For each of 10 films with (0001) faces, the workflow calculated the surface energy, electron affinity, ionisation energy and minimum direct gap with PBEsol, using GPAW 26.7.0. The results are collected in the following table.

| crystal | crystal structure | film | surface energy (J/m²) | electron affinity (eV) | ionisation energy (eV) | minimum direct gap (eV) |
|---|---|---|---|---|---|---|
| In2O3(0001) | R-3c | 14.5 Å | 1.21 | 5.20 | 6.431 | 1.23 |
| AlCoO3(0001) | R-3 | 12.9 Å | 1.65 | 5.03 | 5.805 | 0.84 |
| Ga2O3(0001) | R-3c | 6.7 Å | 1.66 | 4.24 | 7.384 | 3.20 |
| ScInO3(0001) | R-3 | 9.6 Å | 1.23 | 3.52 | 6.502 | 2.98 |
| CaMg2Sb2(0001) | P-3m1 | 22.4 Å | 0.58 | 2.86 | 3.888 | 1.66 |
| Lu2O3(0001) | P-3m1 | 17.2 Å | 0.88 | 2.85 | 6.465 | 3.65 |
| LuF3(0001) | P-3c1 | 10.3 Å | 0.50 | 1.92 | 8.828 | 6.95 |
| K3Sb(0001) | P6_3/mmc | 21.4 Å | 0.20 | 1.90 | 2.383 | 0.53 |
| Al2O3(0001) | R-3c | 17.4 Å | 1.85 | 1.64 | 6.592 | 4.95 |
| CaSnO3(0001) | R-3 | 10.2 Å | 0.85 | 1.36 | 4.402 | 3.21 |

Looking at the minimum direct gap column, LuF3(0001) stands at the top with 6.95 eV, whereas K3Sb(0001), at 0.53 eV, has the smallest minimum direct gap of the table. The two properties tend to move together: where the ionisation energy is higher, the minimum direct gap is usually larger too. One exception is In2O3(0001) compared with CaSnO3(0001). Although the ionisation energy of In2O3(0001) is higher, at 6.431 eV against 4.402 eV, its minimum direct gap of 1.23 eV is smaller than the 3.21 eV of CaSnO3(0001).